### Band gaps for crystals of space group F-43m that contain oxygen

This table gives the band gaps of 8 crystals of space group F-43m that contain oxygen. The values come from PW91 calculations run in GPAW 26.7.0. Atomic positions and cells were relaxed beforehand with PBE. The column with the mean atomic mass comes from the formula alone.

```
crystal     band gap (eV)  mean atomic mass (u)
HfSiO4              4.938                    45
ZrSiO4              4.923                    31
TiSiO4              3.865                    23
LaTiAlSnO6          2.035                    43
Ni4SiGeO8           0.815                    33
Li5V4O8             0.000                    22
HfMnFe4O8           0.000                    42
LaTiRuSnO6          0.000                    50
```

Consider the series TiSiO4 3.865 eV, ZrSiO4 4.923 eV, HfSiO4 4.938 eV. One element moves down its group, and the band gap rises at every step. The mean atomic mass varies without a clear pattern when the crystals are compared by band gap.